We report here the bulk modulus and elastic constant C13 of 9 crystals of three elements, as calculated at the r2SCAN level in GPAW 26.7.0.

| crystal | bulk modulus (GPa) | C13 (GPa) |
|---|---|---|
| GaAlAs2 (I-42d) | 75.4 | 54 |
| Ga3SbP2 (I-4m2) | 75.1 | 53 |
| GeSnS2 (P4/mmm) | 63.3 | 16 |
| Ga2SbAs (P-4m2) | 62.4 | 44 |
| ZnCd2Se3 (I-4m2) | 55.9 | 49 |
| Cd2TeSe (R3m) | 45.7 | 32 |
| ZnIn2Se4 (P-42m) | 40.5 | 32 |
| Li2PdH4 (I4/mmm) | 31.6 | 7 |
| CsLiS (P6_3/mmc) | 25.5 | 13 |

The elastic constant C13 and the bulk modulus broadly increase together across the table. This tendency is not without exceptions. ZnCd2Se3 has a higher elastic constant C13 than GeSnS2 (49 GPa against 16 GPa), yet its bulk modulus is lower (55.9 GPa against 63.3 GPa). GaAlAs2 shows the highest bulk modulus (75.4 GPa) and CsLiS the lowest (25.5 GPa). The mean bulk modulus is 71.0 GPa for the 3 crystals that contain gallium and 43.8 GPa for those that do not.